# The elastic constant C11 and elastic constant C13 of crystals that contain nitrogen

Calculations with PET-OMat-S, carried out in UPET 0.3.1, give the elastic constant C11 and elastic constant C13 of the 13 crystals that contain nitrogen listed below.

| crystal | structure | C11 (GPa) | C13 (GPa) |
|---|---|---|---|
| GaBPN | P3m1 | 314 | 35 |
| Ga3P2N | P3m1 | 155 | 44 |
| LaVBN | P4/nmm | 220 | 48 |
| ZrCr2N3 | I4/mmm | 319 | 74 |
| AlN | wurtzite | 376 | 86 |
| Al3B3PN5 | P3m1 | 321 | 86 |
| AlGaInN3 | P4mm | 445 | 94 |
| ScAl5N6 | P3m1 | 329 | 102 |
| Al2GaN3 | I-4m2 | 372 | 136 |
| Ta3Nb5N8 | P3m1 | 603 | 152 |
| Ti2TaC2N | P-3m1 | 482 | 164 |
| Hf2WMoN4 | P4mm | 481 | 164 |
| Ta2W3CN4 | P3m1 | 617 | 204 |

With 204 GPa, Ta2W3CN4 shows the highest elastic constant C13 of the set, whereas GaBPN, at 35 GPa, shows the lowest elastic constant C13. In most cases, a crystal with a higher elastic constant C11 also has a higher elastic constant C13. Against this trend, AlN has a higher elastic constant C11 than ScAl5N6 (376 GPa and 329 GPa), but an elastic constant C13 that is lower, 86 GPa as opposed to 102 GPa. A mean elastic constant C13 of 173 GPa is found for the 3 crystals that contain tantalum, compared with 87 GPa for the others.